For this part of the work we calculated the band gap, volume per atom and effective electron mass of 9 crystals that contain silicon, using PW91 as implemented in SIESTA, and the results are collected in the table below. The mean atomic mass depends only on the formula, so it is not an outcome of the calculations.

| crystal | structure | band gap (eV) | mean atomic mass (u) | volume per atom (Å³) | electron mass (mₑ) |
|---|---|---|---|---|---|
| Si2CO6 | C222 | 5.941 | 18.24 | 11.849 | 0.919 |
| SiO2 | I4_1/amd | 5.565 | 20.03 | 8.909 | 0.422 |
| Si2GeCO8 | C2 | 4.144 | 22.40 | 11.759 | 0.692 |
| ZrSi2O6 | C222 | 5.161 | 27.04 | 17.504 | 0.684 |
| Si2GeSnO8 | C2 | 2.975 | 31.29 | 14.867 | 0.639 |
| Si2GeSnO8 | P1 | 2.740 | 31.29 | 14.874 | 0.639 |
| Si9Ge | I-4m2 | 0.567 | 32.54 | 21.043 | 0.268 |
| SiSn3O8 | Cmmm | 0.420 | 42.68 | 11.620 | 0.163 |
| SrGaSiH | P3m1 | 0.422 | 46.61 | 19.223 | 0.253 |

On the whole, crystals with a higher mean atomic mass tend to have a smaller effective electron mass, although the trend is not without exceptions. Against this trend, ZrSi2O6 combines a higher mean atomic mass than SiO2 (27.04 u versus 20.03 u) with an effective electron mass that is larger (0.684 mₑ versus 0.422 mₑ). As is usual for PW91, the calculated band gaps are expected to be smaller than those found by measurement. Since PW91 typically overestimates volumes slightly, the densities it gives are slightly lower than measured.